Computed change in volume per atom and distance to the site's neighbours of point defects in crystals that contain carbon

Calculations with PBEsol, run in Quantum ESPRESSO, gave the change in volume per atom and distance to the site's neighbours of 14 point defects in crystals that contain carbon, which are listed in the table.

| crystal | crystal structure | defect | change in volume (%) | mean distance to neighbours (Å) |
|---|---|---|---|---|
| LiCSN | P6_3mc | 25% O | −1.4 | 1.217 |
| SiC | R3m | 12.5% N | −1.0 | 1.889 |
| Si3C | P-4m2 | Co-doped, cell of 32 atoms | −3.7 | 1.995 |
| ZrSiC2 | P3m1 | 4.17% N | −0.4 | 2.031 |
| TiTaNb2C2 | P3m1 | V-doped, cell of 24 atoms | −1.3 | 2.050 |
| TiNbAlC | P-3m1 | 12.5% Hf | 1.2 | 2.199 |
| Ti3Nb3Al2C4 | P3m1 | 11.1% Sc | 1.1 | 2.201 |
| Ta3AlC2 | P6_3/mmc | 25% N | −0.4 | 2.203 |
| Ti4NbC2N3 | R3m | 16.7% O | 0.5 | 2.205 |
| TiNbC2 | R-3m | 12.5% B | 1.2 | 2.217 |
| In2CS | P3m1 | N-doped, cell of 36 atoms | 0.1 | 2.226 |
| TaNbC2 | R-3m | N-doped, cell of 28 atoms | −0.2 | 2.269 |
| TaSiC2 | P6_3mc | 25% Sb | 8.7 | 2.421 |
| Ti4WC5 | R-3m | 20% S | 9.2 | 2.504 |

The distance to the site's neighbours and the change in volume per atom mostly rose together: crystals with a larger distance to the site's neighbours generally showed a larger change in volume per atom. Against this tendency, N-doped TaNbC2 had a larger distance to the site's neighbours than TiNbAlC with 12.5% Hf (2.269 Å against 2.199 Å) but a change in volume per atom that was smaller (−0.2 % against 1.2 %). The change in volume per atom ranged from −3.7 % for Co-doped Si3C to 9.2 % for Ti4WC5 with 20% S, so these two crystals had the smallest and the largest change in volume per atom in the set.